The table lists the elastic constant C44 and density of 13 crystals that contain arsenic, calculated with PET-OMAD-S+D3(BJ) in UPET.

<table>
<tr><th>crystal</th><th>C44 (GPa)</th><th>density (g/cm³)</th></tr>
<tr><td>ScAsTe2Se (R3m)</td><td>56.94</td><td>6.2</td></tr>
<tr><td>Ga2AsP (P-4m2)</td><td>52.84</td><td>4.9</td></tr>
<tr><td>GaAs (zinc blende)</td><td>50.53</td><td>5.5</td></tr>
<tr><td>AlGa2As3 (I-4m2)</td><td>49.54</td><td>4.9</td></tr>
<tr><td>Al2BSb2As (I-4m2)</td><td>46.88</td><td>4.7</td></tr>
<tr><td>AlGa2In3As6 (P-4m2)</td><td>38.54</td><td>5.4</td></tr>
<tr><td>In2AsP (P-4m2)</td><td>37.81</td><td>5.4</td></tr>
<tr><td>Al2AsP (R3m)</td><td>33.53</td><td>3.2</td></tr>
<tr><td>AlGa5As4P2 (R3)</td><td>32.31</td><td>4.8</td></tr>
<tr><td>Al2AsP (P3m1)</td><td>31.07</td><td>3.2</td></tr>
<tr><td>Al2InSb2As (I-4m2)</td><td>30.50</td><td>4.9</td></tr>
<tr><td>Al4In3As4P3 (R3m)</td><td>28.45</td><td>4.3</td></tr>
<tr><td>SrCaAsBr (P4/mmm)</td><td>16.90</td><td>4.3</td></tr>
</table>

Al2AsP (P3m1) and Al2InSb2As have nearly the same elastic constant C44 (31.07 GPa and 30.50 GPa) but clearly different densities (3.2 g/cm³ and 4.9 g/cm³). The elastic constant C44 and the density tend to rise together: a higher elastic constant C44 usually comes with a higher density. Al2BSb2As runs against this tendency: its elastic constant C44 is higher than that of Al2InSb2As (46.88 GPa against 30.50 GPa), yet its density is lower (4.7 g/cm³ against 4.9 g/cm³). Ga2AsP and AlGa2In3As6 also break the tendency: Ga2AsP has the higher elastic constant C44, 52.84 GPa against 38.54 GPa, but its density of 4.9 g/cm³ is lower than the 5.4 g/cm³ of AlGa2In3As6. The 8 crystals that contain aluminium have a mean density of 4.4 g/cm³, the others a mean of 5.3 g/cm³.